This table lists the lattice parameter a, Debye temperature and shear modulus of 10 crystals of space group I422. All values were calculated with PET-OMAD-S in UPET.

\begin{tabular}{lrrr}
\hline
crystal & a (Å) & elastic Debye temperature (K) & shear modulus (GPa) \\
\hline
KNaAl2Te4 & 8.3226 & 189 & 14 \\
InTlAg2I4 & 8.1947 & 112 & 8 \\
HgRhPb4 & 7.2333 & 128 & 16 \\
AuPdPb4 & 7.1169 & 126 & 15 \\
AuRhPb4 & 7.0139 & 141 & 19 \\
PtRhPb4 & 6.8239 & 159 & 25 \\
In4CuAg & 6.7610 & 172 & 17 \\
ZnAl4Pd & 6.1504 & 331 & 30 \\
V10SiPbB4 & 5.8260 & 635 & 134 \\
Ta4BC & 5.6448 & 429 & 147 \\
\hline
\end{tabular}

Compare the shear modulus with the lattice parameter a. On the whole, a higher shear modulus comes with a smaller lattice parameter a. KNaAl2Te4 and InTlAg2I4 break the pattern. KNaAl2Te4 has the higher shear modulus, at 14 GPa against 8 GPa. Its lattice parameter a, 8.3226 Å, is larger than the 8.1947 Å of InTlAg2I4.